The table lists 13 films with (0001) faces with their band gap and ionisation energy. All values were calculated with r2SCAN in VASP. Before these calculations, all structures had been relaxed with PBE.

| crystal | crystal structure | film | band gap (eV) | ionisation energy (eV) |
|---|---|---|---|---|
| Ge(0001) | P6_3/mmc | 6.7 Å, H-capped | 0.871 | 4.79 |
| MgO(0001) | P6_3/mmc | 8.5 Å | 3.925 | 5.83 |
| K3P(0001) | P6_3/mmc | 5.1 Å | 0.438 | 2.00 |
| Si3N4(0001) | P6_3/m | 5.9 Å | 2.693 | 6.40 |
| NaLi2Bi(0001) | – | 8 Å, Na at the surface | 0.379 | 1.89 |
| SiO2(0001) | P3_221 | 14.7 Å | 4.173 | 8.76 |
| Ge15Sb2N18(0001) | – | 8 Å, Sb at the surface | 0.882 | 5.35 |
| GeSn(0001) | R-3m | 7.2 Å, H-capped | 0.244 | 4.79 |
| Te(0001) | P3_121 | 6.0 Å | 0.494 | 5.82 |
| Y2O3(0001) | P-3m1 | 17.7 Å | 4.803 | 6.60 |
| In2O3(0001) | R-3c | 9.8 Å | 1.798 | 6.70 |
| Ge3Cl(0001) | – | 10 Å, H-capped, Cl at the surface | 0.229 | 6.08 |
| Rh2O3(0001) | R-3c | 7.0 Å | 0.534 | 5.06 |

The table shows a trend. When the ionisation energy is higher, the band gap is mostly larger too. Ge(0001) and Ge3Cl(0001) are a counterexample. With 6.08 eV against 4.79 eV, Ge3Cl(0001) has the higher ionisation energy. But its band gap is smaller: 0.229 eV, against 0.871 eV for Ge(0001). Split the table in two. The 5 crystals that contain oxygen have a mean ionisation energy of 6.59 eV. The remaining ones average 4.64 eV.